# Numerical experiment: lattice parameter a and band gap of crystals of space group P-3m1 that contain nitrogen

In this experiment 6 crystals of space group P-3m1 that contain nitrogen were calculated with LDA in SIESTA, and their lattice parameter a and band gap are set out below. The mean atomic mass is not a calculated result. It follows directly from the chemical formula.

```
crystal	mean atomic mass (u)	a (Å)	band gap (eV)
ScInN2	46.95	3.21	0.584
ScGaN2	35.67	3.07	0.407
ScAlN2	24.99	3.00	0.151
Sc2BN3	23.79	2.97	0.000
ScBN2	20.95	2.89	0.000
VWN2	65.70	2.77	0.000
```

Each step down the group gives a higher value of band gap: ScBN2 0.000 eV, ScAlN2 0.151 eV, ScGaN2 0.407 eV, ScInN2 0.584 eV. On the whole, the band gap is larger where the lattice parameter a is larger.